**Calculated effective hole mass, effective electron mass and band gap for crystals that contain magnesium**

We calculated effective hole mass, effective electron mass and band gap for 9 crystals that contain magnesium with PBE, running GPAW 26.7.0. The values follow. The crystal structures were relaxed beforehand with PBEsol. The mean atomic masses are fixed by the formulas and were not calculated.

```
crystal              mean atomic mass (u)  hole mass (mₑ)  electron mass (mₑ)  band gap (eV)
MgHgSe2 (P3m1)                         96            0.13               0.046          0.307
MgCdHgS3 (P3m1)                        72            0.28               0.112          0.793
MgZn2Te3 (P-4m2)                       90            0.29               0.119          1.583
MgZn2Cd3O6 (Cm)                        49            0.36               0.121          0.532
Mg3Zn6Cd3Se4S8 (Cm)                    57            0.48               0.156          1.481
Mg3Zn3Se5S (P3m1)                      58            0.45               0.168          1.821
Mg5HgTe2Se3S (Cm)                      71            0.49               0.169          1.481
MgZnH3F (Amm2)                         19            0.66               0.412          1.677
Mg4SiSnO8 (P3m1)                       27            3.35               0.427          3.041
```

Mg4SiSnO8 has the largest effective hole mass in the table, 3.35 mₑ. The smallest belongs to MgHgSe2, with 0.13 mₑ. A larger effective hole mass tends to go with a larger effective electron mass, though not without exceptions. Mg3Zn6Cd3Se4S8 and Mg3Zn3Se5S go against this tendency. The effective hole mass of Mg3Zn6Cd3Se4S8 is 0.48 mₑ and that of Mg3Zn3Se5S is 0.45 mₑ, but the effective electron mass of Mg3Zn6Cd3Se4S8, 0.156 mₑ, is smaller than that of Mg3Zn3Se5S, 0.168 mₑ.